## Formation energy, density and mean nearest-neighbour distance of selected crystals that contain palladium

Below are 10 crystals that contain palladium with their formation energy, density and mean nearest-neighbour distance. The values come from PBEsol calculations in VASP 6.6.1.

\begin{tabular}{lrrrr}
\hline
crystal & structure & formation energy (eV/atom) & density (g/cm³) & mean nearest-neighbour distance (Å) \\
\hline
Ni2PdPt2 & Cm & -0.03 & 15.419 & 2.6020 \\
Pd4Mo & I4/m & -0.12 & 11.950 & 2.7014 \\
FeNiPdPt & Pmmm & -0.13 & 13.240 & 2.6192 \\
In8AgAuPd2 & P422 & -0.27 & 9.575 & 2.8495 \\
In7Pd3 & Im-3m & -0.41 & 8.879 & 2.7702 \\
PdPtS2 & I4\_122 & -0.43 & 8.278 & 2.3070 \\
EuCdHgPd & F-43m & -0.46 & 11.014 & 3.0358 \\
Al3InPd2 & Fmm2 & -0.49 & 6.691 & 2.6297 \\
Ca2AlPd2 & Fdd2 & -0.73 & 4.963 & 2.7071 \\
SrCaPd4As4 & C2/m & -0.78 & 7.460 & 2.6562 \\
\hline
\end{tabular}

- The formation energy ranges from −0.78 eV/atom for SrCaPd4As4 to −0.03 eV/atom for Ni2PdPt2.
- Where the formation energy is higher, the density is mostly higher too.
- The tendency does not hold for In7Pd3 and EuCdHgPd. Although In7Pd3 has the higher formation energy of the two (−0.41 eV/atom, −0.46 eV/atom), its density of 8.879 g/cm³ is lower than the 11.014 g/cm³ of EuCdHgPd.
- Splitting the table, the 3 crystals that contain platinum average −0.20 eV/atom in formation energy, while the others average −0.47 eV/atom.